The values in the table were obtained from rev-vdW-DF2 calculations in Quantum ESPRESSO 7.5 and cover the energy above the bulk and minimum direct gap of 9 sheets that contain tin.

```
crystal,form,energy above the bulk (J/m²),minimum direct gap (eV)
ZnSnS2,2 layers,0.30,1.50
PtSnSe4,3 layers,0.30,0.59
GeSn2Se3S3,2 layers,0.30,0.43
BaSnPCl,single layer,0.27,1.24
ZnSnSeS,single layer,0.26,2.03
MgSnP2S6,2 layers,0.26,2.23
PtSnP2Se6,2 layers,0.25,0.84
NbSn2BiO6,2 layers,0.22,2.47
CdSnI3Br,2 layers,0.19,2.09
```

On the whole, the energy above the bulk was lower where the minimum direct gap was larger, although the tendency was not strict. Against this tendency, ZnSnS2 had a larger minimum direct gap than PtSnP2Se6 (1.50 eV against 0.84 eV) but an energy above the bulk that was higher (0.30 J/m² against 0.25 J/m²). Averaged over the 4 crystals that contain selenium, the minimum direct gap was 0.97 eV. For the other crystals, the mean was 1.91 eV.